# Worked example with crystals that contain potassium: densities of states near the Fermi level

In this example, VASP and PBE were used to calculate the densities of states near the Fermi level for 13 crystals that contain potassium, and the results are collected in the table below. The mean atomic mass in the table is not a calculated result. It follows directly from the chemical formula.

```
crystal	DOS within 0.2 eV of the Fermi level (states/eV per atom)	mean atomic mass (u)
KNi2Se2 (I4/mmm)	1.2	62.9
K2PdF4 (I4/mmm)	0.2	37.2
KNi2PBr (I4mm)	0.7	53.5
K2WCl2F4 (P4/mmm)	0.9	45.4
KSrAl2Au2 (Cm)	0.4	95.8
KLiBr3 (R-3c)	1.1	57.1
KCuPbN2 (P-4m2)	0.8	67.6
KNaNbSe2 (P3m1)	0.5	62.6
KNaBr3 (R-3c)	1.3	60.4
KYPt2Sb2 (Pmm2)	0.3	126.9
K5Ag3 (P3m1)	0.5	64.9
KZn2Ga2 (P4/nmm)	0.5	61.9
K2Pb2CS (P3m1)	0.8	89.4
```

- Next, look at density of states near the Fermi level against mean atomic mass. Here the values do not follow any clear pattern.
- Among these crystals, KNaBr3 has the highest density of states near the Fermi level (1.3 states/eV per atom). The lowest value, 0.2 states/eV per atom, is found for K2PdF4.
- Splitting the table into two groups helps. Those that contain bromine, 3 crystals in all, average 1.0 states/eV per atom in density of states near the Fermi level, compared with 0.6 states/eV per atom for the rest.